**Table of transverse speed of sound and Young's modulus for crystals that contain niobium**

Below are the transverse speed of sound and Young's modulus of 9 crystals that contain niobium. All values were calculated with SevenNet-0 using SevenNet 0.13.0.

| crystal | structure | transverse speed of sound (km/s) | Young's modulus (GPa) |
|---|---|---|---|
| Nb6GaPt | Pm-3 | 2.21 | 129.82 |
| Nb4As3P | P1 | 2.61 | 135.98 |
| LiNbS2 | P-3m1 | 2.65 | 78.24 |
| HfTiNb2Si8 | Cm | 2.79 | 121.92 |
| HfNbO4 | Pc | 2.97 | 193.89 |
| TaNb3N4 | P-6m2 | 3.00 | 241.64 |
| Nb8C7N | P-3m1 | 3.44 | 247.06 |
| Ti2Ta2NbVC6 | Amm2 | 3.82 | 337.09 |
| Na4Ta3NbO12 | Im-3m | 4.07 | 254.62 |

Of all entries, Na4Ta3NbO12 has the highest transverse speed of sound, at 4.07 km/s, and Nb6GaPt the lowest, at 2.21 km/s. Crystals with a higher transverse speed of sound mostly have a higher Young's modulus as well.

One exception is LiNbS2: its transverse speed of sound is higher than that of Nb6GaPt (2.65 km/s against 2.21 km/s), yet its Young's modulus is lower (78.24 GPa against 129.82 GPa). HfTiNb2Si8 and Nb4As3P also run against the trend. With 2.79 km/s against 2.61 km/s, HfTiNb2Si8 has the higher transverse speed of sound, but its Young's modulus of 121.92 GPa is lower than the 135.98 GPa found for Nb4As3P. Of the crystals in the table, 3 contain tantalum. Their mean transverse speed of sound is 3.63 km/s, while the remaining ones average 2.78 km/s.